**Table of density and volume per atom for crystals of space group R-3m**

With SevenNet, the density and volume per atom were computed at the SevenNet-l3i5+D3(BJ) level for 9 crystals of space group R-3m, which are collected in the following table. No calculation is required for the mean atomic mass, which is fixed by the formula.

| crystal | density (g/cm³) | mean atomic mass (u) | volume per atom (Å³) |
|---|---|---|---|
| Bi2Se2S | 7.4 | 121.6 | 27.241 |
| CdCl2 | 4.1 | 61.1 | 24.865 |
| Tl2O | 10.2 | 141.6 | 23.109 |
| RbLaO2 | 5.4 | 64.1 | 19.558 |
| BiOF | 8.8 | 81.3 | 15.424 |
| Y3InN4 | 6.5 | 54.7 | 14.052 |
| ScAgO2 | 5.5 | 46.2 | 13.848 |
| Ca3LiMgB3N6 | 2.7 | 19.1 | 11.612 |
| Mg3ZnO4 | 4.4 | 25.3 | 9.469 |

Of all entries, Tl2O has the highest density, at 10.2 g/cm³, and Ca3LiMgB3N6 the lowest, at 2.7 g/cm³. The density and the mean atomic mass largely increase together: the higher the mean atomic mass, the higher the density in most cases.

Against this tendency, the density of CdCl2 (4.1 g/cm³) is lower than that of ScAgO2 (5.5 g/cm³), even though the mean atomic mass of CdCl2 (61.1 u) is higher than that of ScAgO2 (46.2 u). For CdCl2, the mean atomic mass is higher than for ScAgO2, yet the density is lower. This follows from the larger volume per atom of CdCl2, 24.865 Å³ compared with 13.848 Å³.